Values of ionisation energy and band gap are given for 8 sheets that contain tin. All were obtained from rVV10 calculations performed with the unnamed plane-wave code.

| crystal | form | ionisation energy (eV) | band gap (eV) |
|---|---|---|---|
| SnO | 2 layers | 5.315 | 2.1 |
| Sn2O3 | single layer | 5.564 | 1.8 |
| SnS | 2 layers | 4.720 | 1.2 |
| Nb2Sn3S10 | 2 layers | 6.152 | 0.4 |
| SnS2 | single layer | 6.927 | 1.4 |
| Sn3Se3S | 2 layers | 5.025 | 0.2 |
| Ge3SnI8 | 2 layers | 5.856 | 1.8 |
| SnTe | 3 layers | 4.371 | 0.6 |

The band gap is largest for SnO, at 2.1 eV, and smallest for Sn3Se3S, at 0.2 eV. For these crystals, the ionisation energy and the band gap appear unrelated.